## Calculated densities of states near the Fermi level of crystals that contain germanium

Calculations with PBE in FLEUR MaX-R8.1 were carried out for 8 crystals that contain germanium, and the resulting densities of states near the Fermi level are tabulated below. All structures used here had been relaxed beforehand, with PBEsol. The mean atomic mass is not a result of the calculations but follows directly from the chemical formula.

```
crystal        structure  mean atomic mass (u)  DOS within 0.2 eV of the Fermi level (states/eV per atom)
Pd6SiGe2             P-6                 90.21                                                        0.2
GePb3C2             P3m1                119.71                                                        0.2
TiTaSi2Ge2            C2                 71.71                                                        0.3
ZrGe2               Fddd                 78.83                                                        0.3
Hg2Ge       antifluorite                157.94                                                        0.4
LaSiGe          P6_3/mmc                 79.88                                                        0.7
Ru6SiGe2             P-6                 86.64                                                        0.8
Ir4SiGe             R-3m                144.93                                                        0.9
```

The 5 crystals that contain silicon have a mean density of states near the Fermi level of 0.6 states/eV per atom, whereas the mean for the others is 0.3 states/eV per atom. If the crystals are sorted by density of states near the Fermi level, the values of mean atomic mass show no recognisable trend.